The table covers 6 crystals of the NiAs type. Its columns give the formation energy, density and lattice parameter a, computed with LDA in SIESTA. Bear in mind that the mean atomic mass is not a computed value. The formula fixes it.

```
crystal  formation energy (eV/atom)  density (g/cm³)   a (Å)  mean atomic mass (u)
SiC                            0.46            4.027  2.8426                    20
MnSi                          -0.43            6.268  2.6931                    42
SiGe                           0.29            4.769  3.7023                    50
PtTe                          -0.13           12.572  4.2206                   161
PtBi                          -0.14           14.948  4.3647                   202
AlP                           -0.42            3.058  3.5649                    29
```

Crystals with a higher mean atomic mass tend to have a larger lattice parameter a as well. The rule is not strict. MnSi and SiC break the pattern. With 42 u against 20 u, MnSi has the higher mean atomic mass. Its lattice parameter a of 2.6931 Å is smaller than the 2.8426 Å of SiC. The lattice parameter a ranges from 2.6931 Å for MnSi to 4.3647 Å for PtBi. The mean lattice parameter a is 3.0793 Å for the 3 crystals that contain silicon, and 4.0501 Å for the rest.

As a rule, LDA gives slightly small volumes. The densities are then slightly too high.